Computed mean nearest-neighbour distance and density for crystals of space group P4/nmm

Calculations with PET-MAD-S 1.6+D3(BJ), carried out in UPET, provided the mean nearest-neighbour distance and density of the 17 crystals of space group P4/nmm given in the table. Unlike the other columns, the mean atomic mass is not obtained from the calculations but from the formula of each crystal.

```
crystal	mean atomic mass (u)	mean nearest-neighbour distance (Å)	density (g/cm³)
Sr2SeS	72	3.013	4.14
AgI	117	2.886	6.20
BaAgTeF	98	2.773	6.63
BaAuTeF	120	2.767	8.39
LaIO	94	2.745	6.08
BaZnBiF	108	2.726	7.29
NaZnAs	54	2.695	4.67
BaZnSbF	86	2.687	6.04
SrClF	47	2.686	4.02
ZrSiSe	66	2.681	5.98
BiIO	117	2.680	8.09
Li6SbAs	30	2.679	3.25
BaCuTeF	87	2.651	6.44
BiClO	87	2.562	7.78
BaZnPF	63	2.543	5.26
BaSnF4	55	2.320	5.47
PbO	112	2.317	8.93
```

In general, a higher density is accompanied by a higher mean atomic mass. An exception to this trend is BiClO: its density is higher than that of AgI (7.78 g/cm³ vs 6.20 g/cm³), yet its mean atomic mass is lower (87 u vs 117 u).

The greater mean atomic mass of AgI is outweighed by the larger volume per atom, 31.447 Å³ compared with 18.528 Å³ for BiClO, so that AgI is the less dense of the two. When the crystals are divided according to whether they contain oxygen, the mean density is 7.72 g/cm³ for the 4 that do and 5.68 g/cm³ for those that do not. The highest density in the table is found for PbO, at 8.93 g/cm³, and the lowest for Li6SbAs, at 3.25 g/cm³.